### Values of volume per atom and net spin moment per atom for crystals of four elements

The table below lists the volume per atom and net spin moment per atom of 11 crystals of four elements, calculated with rev-vdW-DF2 in VASP.

```
crystal,volume per atom (Å³),net moment per atom (μB)
FeNiSeS (Pmm2),17.238,0.000
Ni2SBr2O (Pmm2),18.494,0.074
TaRuPb2O6 (Pmm2),13.042,0.093
CoIrBi2O6 (P4mm),12.273,0.165
ZrVSe3S (P3m1),21.640,0.178
FeSbTe2S2 (P-6m2),22.273,0.224
FeBPN (P-6m2),11.735,0.341
TaNbCr2Se8 (Pm),21.540,0.424
Sc2MnGeTe5 (P3m1),27.692,0.547
Mn2As3P2Br3 (P31m),22.520,0.874
Cr2AsIBr2 (Pmm2),25.047,1.000
```

There is a general tendency for the volume per atom to be larger when the net spin moment per atom is larger. The tendency does not hold for FeBPN and Ni2SBr2O: FeBPN has the larger net spin moment per atom of the two, 0.341 μB against 0.074 μB, but its volume per atom, 11.735 Å³, is smaller than that of Ni2SBr2O, 18.494 Å³. Taken as a group, the 3 crystals that contain bromine average 0.649 μB in net spin moment per atom. The others average 0.246 μB. Among these crystals, Cr2AsIBr2 shows the largest net spin moment per atom (1.000 μB), while FeNiSeS shows the smallest (0.000 μB). Calculations of this kind do not show whether all of these crystals can be made, and some of them exist only on paper.